## Calculated degree of spin polarisation near the Fermi level, net spin moment per atom and density of states near the Fermi level of crystals of space group P3m1

This table covers 12 crystals of space group P3m1. Its columns give the degree of spin polarisation near the Fermi level, net spin moment per atom and density of states near the Fermi level, computed with r2SCAN+rVV10 using VASP 6.6.1. The geometries were fixed in advance. They had been relaxed with rev-vdW-DF2.

```
crystal    degree of spin polarisation (%)  net moment per atom (μB)  DOS within 0.2 eV of the Fermi level (states/eV per atom)
VGe2SbTe5                            84.62                      0.24                                                        0.4
ZrTiVS6                              81.99                      0.11                                                        0.2
PdReSe2S2                            80.99                      0.16                                                        0.4
VPtSnSe6                             72.77                      0.14                                                        0.3
HfVPtSe6                             70.64                      0.13                                                        0.3
ZrVPtSe6                             67.30                      0.14                                                        0.3
Re2Te3Se                             65.00                      0.30                                                        0.5
CrSbCl                               58.64                      1.25                                                        0.5
TiVPtSe6                             51.80                      0.13                                                        0.4
ZrVMoS6                              50.87                      0.12                                                        0.3
CuGe2SnO5                            35.97                      0.03                                                        0.2
PtReSnS6                              4.12                      0.26                                                        0.2
```

Now compare the density of states near the Fermi level with the net spin moment per atom. Crystals whose density of states near the Fermi level is higher mostly have a larger net spin moment per atom too. This is a tendency, not a strict rule. Not every pair follows this. For TiVPtSe6, the density of states near the Fermi level is 0.4 states/eV per atom, above the 0.2 states/eV per atom of PtReSnS6. But the net spin moment per atom of TiVPtSe6 is 0.13 μB, which is smaller than the 0.26 μB of PtReSnS6. In the table, CrSbCl has the largest net spin moment per atom. That value is 1.25 μB. At the other end sits CuGe2SnO5, with 0.03 μB.